Calculated values of lattice parameter a and lattice parameter b are tabulated for 7 crystals of space group P2/m that contain nitrogen. The method is PBEsol and the program Quantum ESPRESSO 7.5.

\begin{tabular}{lrr}
\hline
crystal & a (Å) & b (Å) \\
\hline
V6CN5 & 4.994 & 2.8862 \\
Ti6CN5 & 5.171 & 2.9812 \\
Nb7MoN8 & 5.361 & 3.0709 \\
Ta6CN5 & 5.365 & 3.1134 \\
Nb6CN5 & 5.381 & 3.1013 \\
Hf3Nb3CN5 & 5.479 & 3.1479 \\
ZrHf2C2N & 5.623 & 3.2488 \\
\hline
\end{tabular}

ZrHf2C2N has the largest lattice parameter a in the table (5.623 Å) and V6CN5 the smallest (4.994 Å). Crystals with a larger lattice parameter b mostly have a larger lattice parameter a as well. Ta6CN5 and Nb6CN5 go against this: Ta6CN5 has the larger lattice parameter b (3.1134 Å against 3.1013 Å), yet its lattice parameter a is smaller (5.365 Å against 5.381 Å). The series V6CN5 4.994 Å, Nb6CN5 5.381 Å, Ta6CN5 5.365 Å varies one element down a group, yet the lattice parameter a shows no steady trend.